In this example we computed the band gap, mean nearest-neighbour distance, minimum optical phonon frequency and maximum zone-centre phonon frequency without LO shift of 8 crystals that contain titanium. Every calculation used PBE and was run in the unnamed plane-wave code.

| crystal | structure | band gap (eV) | mean nearest-neighbour distance (Å) | min. optical phonon at Γ (cm⁻¹) | max. phonon at Γ, no LO shift (cm⁻¹) |
|---|---|---|---|---|---|
| TiWO5 | I4mm | 0.746 | 1.86 | −178.4 | 999 |
| Ti2N2O | I4/mmm | 0.642 | 1.89 | 204.7 | 744 |
| KLaTi2O6 | P4/mmm | 1.838 | 2.11 | −122.1 | 707 |
| Sr2TiPbO6 | P4/mmm | 0.215 | 2.16 | −263.7 | 727 |
| Ti2SnC | P6_3/mmc | 0.000 | 2.35 | 67.2 | 603 |
| ZrTiInN | P-6m2 | 0.000 | 2.40 | 62.9 | 515 |
| TiNbMo2 | C2/m | 0.000 | 2.72 | 160.6 | 252 |
| Ti4Al3Ga | Pmmm | 0.000 | 2.82 | 128.4 | 327 |

The band gap and the mean nearest-neighbour distance tended to move in opposite directions. Crystals whose band gap was larger mostly had a mean nearest-neighbour distance that was smaller. The trend breaks for KLaTi2O6 and TiWO5. Although the band gap of KLaTi2O6 is larger (1.838 eV, compared with 0.746 eV for TiWO5), the mean nearest-neighbour distance of KLaTi2O6 is larger (2.11 Å, compared with 1.86 Å). Averaged over the 4 crystals that contain oxygen, the band gap was 0.860 eV. Averaged over the others, it was 0.000 eV. When we read the phonon table, we treated every negative frequency as an imaginary one. An imaginary frequency indicated that the structure was not stable in this form.